For this numerical experiment the density of states near the Fermi level and Fermi velocity of 19 crystals of two elements were calculated with rSCAN, using Quantum ESPRESSO, and the results are collected in the following table. Before these calculations, the crystal structures had been relaxed with r2SCAN. The mean atomic mass is included for comparison. It follows from the formula and is not an outcome of the calculations.

```
crystal           DOS within 0.2 eV of the Fermi level (states/eV per atom)  mean atomic mass (u)  mean Fermi velocity (×10⁵ m/s)
WSi2 (P6/mmm)                                                          0.40                  80.0                           8.440
HgPd (P4/mmm)                                                          0.26                 153.5                          10.211
PtRu (P4/mmm)                                                          1.32                 148.1                           4.923
TiAl (P4/mmm)                                                          0.81                  37.4                           4.049
TiMo (Cmmm)                                                            1.13                  71.9                           4.536
Al2Cu (Immm)                                                           0.32                  39.2                          11.383
AlMo (Cmmm)                                                            0.51                  61.5                           6.533
TiPd (Pmma)                                                            1.04                  77.1                           3.234
Ta3W (Fm-3m)                                                           1.03                 181.7                           6.293
WMo (Cmmm)                                                             0.50                 139.9                           8.145
CoSi2 (fluorite)                                                       0.32                  38.4                           8.005
Zn3Pt (P-6m2)                                                          0.35                  97.8                           7.974
PtS (wurtzite)                                                         0.75                 113.6                           4.393
MgAl (P4/mmm)                                                          0.38                  25.6                          12.143
RuMo (WC type)                                                         0.84                  98.5                           5.277
Au3Pt (P-6m2)                                                          0.36                 196.5                           9.507
LaCu2 (P6/mmm)                                                         0.56                  88.7                           5.891
TiW (R-3m)                                                             1.40                 115.9                           3.941
YS (rock salt)                                                         0.44                  60.5                           8.996
```

A general tendency emerges from the data, in that a lower Fermi velocity is usually found in crystals with a higher density of states near the Fermi level. An exception to the trend appears when YS is compared with Zn3Pt. The density of states near the Fermi level of YS, 0.44 states/eV per atom, is higher than that of Zn3Pt, 0.35 states/eV per atom, and still its Fermi velocity is higher, 8.996 ×10⁵ m/s against 7.974 ×10⁵ m/s. The same kind of deviation also occurs for MgAl relative to CoSi2, where a higher density of states near the Fermi level (0.38 states/eV per atom versus 0.32 states/eV per atom) is accompanied by a Fermi velocity that is higher (12.143 ×10⁵ m/s versus 8.005 ×10⁵ m/s). The mean density of states near the Fermi level amounts to 1.09 states/eV per atom among the 4 crystals that contain titanium and to 0.56 states/eV per atom among the remaining ones. Within the table, TiW has the highest density of states near the Fermi level, at 1.40 states/eV per atom, while HgPd has the lowest, at 0.26 states/eV per atom.